Table of minimum direct gaps for crystals that contain sulfur

Using CP2K 2026.2 with optB88-vdW, we calculated the minimum direct gaps for 15 crystals that contain sulfur. The table shows what came out. The geometries were not relaxed in this step, but earlier with PBE+D3(BJ). Unlike the other columns, the mean atomic mass is not calculated here but taken from the formula.

| crystal | mean atomic mass (u) | minimum direct gap (eV) |
|---|---|---|
| Hf3Se2S4 (P-3m1) | 91 | 1.3 |
| WS2 (P6_3/mmc) | 83 | 1.8 |
| Ga2In2Se3S (P3m1) | 80 | 0.3 |
| W2MoS6 (Cm) | 73 | 1.4 |
| Sn4Se3S5 (Cm) | 73 | 0.9 |
| HfSnS4 (P3m1) | 71 | 1.6 |
| Mo2TeS3 (Imm2) | 69 | 0.7 |
| MoSeS (R3m) | 69 | 1.7 |
| WMo3Se2S6 (P-6m2) | 68 | 0.8 |
| Hf2TiS6 (P-3m1) | 66 | 0.4 |
| ZrHfSn2S8 (Pm) | 64 | 1.1 |
| Ga2SeS (P-6m2) | 63 | 0.8 |
| Zr2SeS3 (P3m1) | 60 | 1.0 |
| Mo4SeS7 (P3m1) | 57 | 1.2 |
| Al2SeS (R3m) | 41 | 2.5 |

Al2SeS has the largest minimum direct gap here, 2.5 eV, while Ga2In2Se3S has the smallest minimum direct gap, 0.3 eV. We see no clear link between the minimum direct gap and the mean atomic mass among these crystals.